The table below lists the lattice parameter a and Young's modulus of 8 crystals of the CsCl type. All values were calculated with rev-vdW-DF2 in VASP.

```
crystal  a (Å)  Young's modulus (GPa)
AlCo      2.84                  281.3
AlNi      2.88                  190.8
RuSi      2.93                  286.3
AlRu      2.99                  281.5
AlIr      3.01                  246.0
YZn       3.55                   85.6
YIn       3.73                   58.3
TlI       4.20                   25.2
```

Across most of the table, the crystals with a larger lattice parameter a are the ones with a lower Young's modulus. This does not hold for RuSi and AlCo. Although RuSi has the larger lattice parameter a of the two (2.93 Å against 2.84 Å), its Young's modulus is higher, at 286.3 GPa against 281.3 GPa. If only the 4 crystals that contain aluminium are considered, the mean lattice parameter a is 2.93 Å. The remaining crystals give a mean of 3.60 Å.